The table below lists the maximum atomic spin moment and maximum gap near the Fermi level of 15 point defects in crystals that contain oxygen. All values were calculated with r2SCAN in VASP 6.6.1.

<table>
<tr><th>crystal</th><th>crystal structure</th><th>defect</th><th>max. spin moment of an atom (μB)</th><th>max. gap near the Fermi level (eV)</th></tr>
<tr><td>BeO</td><td>wurtzite</td><td>4.17% P</td><td>0.337</td><td>5.265</td></tr>
<tr><td>YAlO3</td><td>Pnma</td><td>Sn-doped, cell of 40 atoms</td><td>0.360</td><td>4.308</td></tr>
<tr><td>ZrSiO4</td><td>I4_1/amd</td><td>Ta-doped, cell of 48 atoms</td><td>0.751</td><td>4.112</td></tr>
<tr><td>Na3ClO</td><td>Pm-3m</td><td>Te-doped, cell of 40 atoms</td><td>0.165</td><td>2.564</td></tr>
<tr><td>Sr2ZnMoO6</td><td>I4/m</td><td>Ta-doped, cell of 40 atoms</td><td>0.087</td><td>2.385</td></tr>
<tr><td>Ga2O3</td><td>C2/m</td><td>Ga vacancy (4-fold site), cell of 29 atoms</td><td>0.728</td><td>1.733</td></tr>
<tr><td>ZnSnO3</td><td>R3c</td><td>V-doped, cell of 40 atoms</td><td>1.042</td><td>1.726</td></tr>
<tr><td>CsIO3</td><td>R3m</td><td>I interstitial, cell of 36 atoms</td><td>0.363</td><td>1.661</td></tr>
<tr><td>SrWO4</td><td>I4_1/a</td><td>P-doped, cell of 24 atoms</td><td>0.335</td><td>1.561</td></tr>
<tr><td>Ca6PtO8</td><td>Fm-3m</td><td>Li interstitial, cell of 31 atoms</td><td>0.546</td><td>1.220</td></tr>
<tr><td>GaInCu2O4</td><td>Pmma</td><td>Cu vacancy (site 2 of 2), cell of 31 atoms</td><td>0.179</td><td>0.954</td></tr>
<tr><td>BiSb3Br4O4</td><td>–</td><td>Sn-doped, sheet, cell of 24 atoms</td><td>0.363</td><td>0.894</td></tr>
<tr><td>MgZnO2</td><td>C2/m</td><td>Au-doped, cell of 24 atoms</td><td>0.490</td><td>0.480</td></tr>
<tr><td>Rh2O3</td><td>R-3c</td><td>Rh vacancy, cell of 39 atoms</td><td>0.286</td><td>0.274</td></tr>
<tr><td>CdSnO3</td><td>R32</td><td>Ag-doped, cell of 30 atoms</td><td>0.400</td><td>0.216</td></tr>
</table>

The maximum gap near the Fermi level ranges from 0.216 eV for Ag-doped CdSnO3 to 5.265 eV for BeO with 4.17% P. The maximum atomic spin moment does not follow the maximum gap near the Fermi level in any clear way across this set.